# Point defects in crystals that contain arsenic: outward shift of the neighbours and gap between filled and empty levels

Calculations with r2SCAN+D3(BJ)-ATM, carried out in the unnamed code, yielded the outward shift of the neighbours and gap between filled and empty levels of the 8 point defects in crystals that contain arsenic shown in the table.

| crystal | crystal structure | defect | mean outward shift of neighbours (Å) | gap between filled and empty levels (eV) |
|---|---|---|---|---|
| Al3Ga3Sb5As | Cm | Al vacancy (site 3 of 3), cell of 23 atoms | -0.251 | 0.0 |
| Ga3InSb3As | Amm2 | Sb vacancy (next to 2 Ga and 2 In), cell of 31 atoms | -0.501 | 0.0 |
| MgBe2As2 | P-3m1 | Be vacancy, cell of 44 atoms | 0.031 | 0.0 |
| Ga2AsP | Pm | P vacancy (site 2 of 3), cell of 23 atoms | -0.097 | 0.0 |
| AlGaInAs3 | Cm | As vacancy (next to 2 Al and 2 In), cell of 35 atoms | -0.203 | 0.0 |
| GaInAs2 | R3m | As-on-In antisite, cell of 28 atoms | -0.010 | 0.1 |
| AlIn5As6 | Cm | As-on-In antisite (site 1 of 5), cell of 36 atoms | -0.014 | 0.2 |
| Al2In2AsP3 | Amm2 | As-on-Al antisite (next to 4 P), cell of 32 atoms | 0.135 | 0.5 |

The outward shift of the neighbours ranges from -0.501 Å for the Sb vacancy in Ga3InSb3As to 0.135 Å for the As-on-Al antisite in Al2In2AsP3. In most cases, the outward shift of the neighbours is larger where the gap between filled and empty levels is larger. One departure is seen for the As-on-In antisite in AlIn5As6, whose gap between filled and empty levels of 0.2 eV is larger than the 0.0 eV of the Be vacancy in MgBe2As2, while its outward shift of the neighbours of -0.014 Å is smaller than the 0.031 Å of the Be vacancy in MgBe2As2. The 5 crystals that contain gallium have a mean outward shift of the neighbours of -0.212 Å, against 0.051 Å for the remaining ones.